Given: the mean nearest-neighbour distance and density of states near the Fermi level of 17 films with (110) faces that contain rhodium, as calculated with PBEsol in VASP 6.6.1.

```
crystal         crystal structure                     film  mean nearest-neighbour distance (Å)  DOS within 0.2 eV of the Fermi level (states/eV per atom)
RhO2(110)                  rutile                    6.3 Å                                 1.93                                                       0.79
LiRh2As(110)              Heusler                    8.3 Å                                 2.48                                                       0.53
Al3NiPtRh(110)               P4mm                    8.3 Å                                 2.49                                                       0.48
MnRh(110)               CsCl type                    8.5 Å                                 2.53                                                       1.07
MnFeRh2(110)                    –   8 Å, Fe at the surface                                 2.53                                                       1.09
MnRh2Ge(110)              Heusler                    4.3 Å                                 2.54                                                       0.64
NiRh4(110)                      –  13 Å, Ni at the surface                                 2.55                                                       1.55
TiMnRh2(110)                    –   8 Å, Ti at the surface                                 2.57                                                       0.74
MnRh2Re(110)                    –   8 Å, Re at the surface                                 2.58                                                       1.22
Rh4Ru(110)                      –  13 Å, Ru at the surface                                 2.59                                                       1.47
MgRh(110)               CsCl type                    6.5 Å                                 2.63                                                       0.99
NbRh(110)                  P4/mmm                    4.0 Å                                 2.64                                                       1.21
Mg5Rh3Ir2(110)                  –  11 Å, Ir at the surface                                 2.64                                                       0.96
PdRh(110)                  P4/mmm                    5.8 Å                                 2.65                                                       1.95
PdPtRh2(110)                    –   8 Å, Pt at the surface                                 2.66                                                       1.94
InRh(110)               CsCl type                    9.0 Å                                 2.71                                                       0.50
YRh(110)                CsCl type                   19.1 Å                                 2.88                                                       0.61
```

The highest density of states near the Fermi level belongs to PdRh(110), at 1.95 states/eV per atom, and the lowest density of states near the Fermi level to Al3NiPtRh(110), at 0.48 states/eV per atom. Here the mean nearest-neighbour distance does not follow the density of states near the Fermi level in any clear pattern.